Net spin moments per atom of crystals that contain platinum

Listed below are the net spin moments per atom of 12 crystals that contain platinum, as calculated with PBE in CP2K. Before these calculations, the crystal structures had been relaxed with PBE+D3(BJ). The mean atomic mass is not a result of the calculations. It follows directly from the chemical formula.

| crystal | structure | net moment per atom (μB) | mean atomic mass (u) |
|---|---|---|---|
| HfVPtSe6 | P3m1 | 0.136 | 99.82 |
| VPt3Se8 | P-3m1 | 0.142 | 105.66 |
| VPtTe4 | P2/m | 0.278 | 126.07 |
| TiPt2Te5Se | P3m1 | 0.048 | 128.33 |
| VPtSe3S | P3m1 | 0.212 | 85.83 |
| VPtSe2S2 | P-3m1 | 0.184 | 78.01 |
| PtReMo2S8 | P3m1 | 0.000 | 69.14 |
| TiPt4Te5Se5 | P3m1 | 0.000 | 124.07 |
| VPtSe2S2 | Pm | 0.162 | 78.01 |
| VPtTe2Se2 | Pm | 0.175 | 109.86 |
| VPtS4 | C2/m | 0.191 | 62.38 |
| VPtS4 | P2/m | 0.187 | 62.38 |

With mean atomic mass values of 126.07 u and 124.07 u, VPtTe4 and TiPt4Te5Se5 are almost alike in this respect. Their net spin moment per atom, however, differs clearly, at 0.278 μB and 0.000 μB. As far as this table goes, net spin moment per atom does not follow mean atomic mass in any clear way. As with any set of calculations of this kind, it remains open whether every crystal can be made. Some are known only on paper.